These 7 crystals of two elements are listed with their Drude plasma energy, mean nearest-neighbour distance and Fermi velocity, which we calculated with SOGGA in VASP 6.6.1.

```json
[
  {"crystal": "Nb3Ru (Fm-3m)", "Drude plasma energy (eV)": 5.9, "mean nearest-neighbour distance (Å)": 2.755, "mean Fermi velocity (×10⁵ m/s)": 5.4},
  {"crystal": "AgPt (P4/nmm)", "Drude plasma energy (eV)": 6.1, "mean nearest-neighbour distance (Å)": 2.759, "mean Fermi velocity (×10⁵ m/s)": 4.1},
  {"crystal": "PtRu (P4/nmm)", "Drude plasma energy (eV)": 7.6, "mean nearest-neighbour distance (Å)": 2.637, "mean Fermi velocity (×10⁵ m/s)": 5.4},
  {"crystal": "PtRh (P4/nmm)", "Drude plasma energy (eV)": 7.7, "mean nearest-neighbour distance (Å)": 2.664, "mean Fermi velocity (×10⁵ m/s)": 3.5},
  {"crystal": "Nb3W (Fm-3m)", "Drude plasma energy (eV)": 8.8, "mean nearest-neighbour distance (Å)": 2.794, "mean Fermi velocity (×10⁵ m/s)": 6.1},
  {"crystal": "Nb3Mo (Fm-3m)", "Drude plasma energy (eV)": 8.8, "mean nearest-neighbour distance (Å)": 2.788, "mean Fermi velocity (×10⁵ m/s)": 6.0},
  {"crystal": "TaNb3 (Fm-3m)", "Drude plasma energy (eV)": 9.2, "mean nearest-neighbour distance (Å)": 2.828, "mean Fermi velocity (×10⁵ m/s)": 5.4}
]
```

The mean nearest-neighbour distance spans from PtRu, at 2.637 Å, to TaNb3, at 2.828 Å. Crystals with a higher Drude plasma energy tend to have a larger mean nearest-neighbour distance as well, though not in every case. PtRu breaks this: its Drude plasma energy is higher than that of Nb3Ru, 7.6 eV against 5.9 eV, yet its mean nearest-neighbour distance is smaller, 2.637 Å against 2.755 Å.